### Calculated density of states near the Fermi level and work function for films with (11-20) faces

Listed below are 6 films with (11-20) faces with their density of states near the Fermi level and work function, all calculated in SIESTA with optB88-vdW. Before these calculations, the structures had been relaxed with LDA.

```json
[
  {"crystal": "FeCo2Pt3(11-20)", "crystal structure": "–", "film": "8 Å, Fe at the surface", "DOS within 0.2 eV of the Fermi level (states/eV per atom)": 1.13, "work function (eV)": 4.68},
  {"crystal": "PdSb(11-20)", "crystal structure": "NiAs type", "film": "6.1 Å", "DOS within 0.2 eV of the Fermi level (states/eV per atom)": 0.63, "work function (eV)": 4.63},
  {"crystal": "CoPt(11-20)", "crystal structure": "–", "film": "8 Å, Co at the surface", "DOS within 0.2 eV of the Fermi level (states/eV per atom)": 1.26, "work function (eV)": 4.77},
  {"crystal": "Co2NiPt3(11-20)", "crystal structure": "–", "film": "8 Å, Ni at the surface", "DOS within 0.2 eV of the Fermi level (states/eV per atom)": 1.39, "work function (eV)": 4.79},
  {"crystal": "CoAg(11-20)", "crystal structure": "WC type", "film": "9.2 Å", "DOS within 0.2 eV of the Fermi level (states/eV per atom)": 1.16, "work function (eV)": 4.27},
  {"crystal": "Co2Pt3Ir(11-20)", "crystal structure": "–", "film": "8 Å, Ir at the surface", "DOS within 0.2 eV of the Fermi level (states/eV per atom)": 1.39, "work function (eV)": 5.01}
]
```

Crystals with a higher density of states near the Fermi level tend to have a larger work function, though not in every case. CoAg(11-20) has a higher density of states near the Fermi level than FeCo2Pt3(11-20) (1.16 states/eV per atom against 1.13 states/eV per atom). Its work function, at 4.27 eV, is nevertheless smaller than the 4.68 eV of FeCo2Pt3(11-20).